### Computed band gap, density and volume per atom of crystals that contain sodium

The table contains 6 crystals that contain sodium together with their band gap, density and volume per atom, which were calculated with PBE in VASP.

| crystal | structure | band gap (eV) | density (g/cm³) | volume per atom (Å³) |
|---|---|---|---|---|
| NaLiIn2O2 | P4/mmm | 0.00 | 5.106 | 15.8 |
| NaInO | P4_222 | 0.00 | 3.825 | 22.3 |
| Na2LiBiO4 | P-6m2 | 0.00 | 4.727 | 14.3 |
| Na3Bi | P6_3/mmc | 0.00 | 3.658 | 31.5 |
| Na2SnI3Br3 | Fmm2 | 0.58 | 3.145 | 46.1 |
| KNaGeAs2 | C2 | 0.70 | 3.229 | 29.3 |

The largest volume per atom in the table was found for Na2SnI3Br3, at 46.1 Å³, while the smallest volume per atom was that of Na2LiBiO4, at 14.3 Å³. I found that a larger volume per atom usually went together with a lower density.

The trend was broken by NaLiIn2O2 and Na2LiBiO4: although the volume per atom of NaLiIn2O2 (15.8 Å³) was larger than that of Na2LiBiO4 (14.3 Å³), its density (5.106 g/cm³) was higher than that of Na2LiBiO4 (4.727 g/cm³). Even with a larger volume per atom, NaLiIn2O2 ended up denser than Na2LiBiO4. The reason was the mean atomic mass, which was 48.6 u for NaLiIn2O2 and only 40.7 u for Na2LiBiO4. For the 3 crystals that contain oxygen, the mean volume per atom came to 17.5 Å³, compared with 35.6 Å³ for all the others.

Band gaps calculated with PBE are usually smaller than measured ones.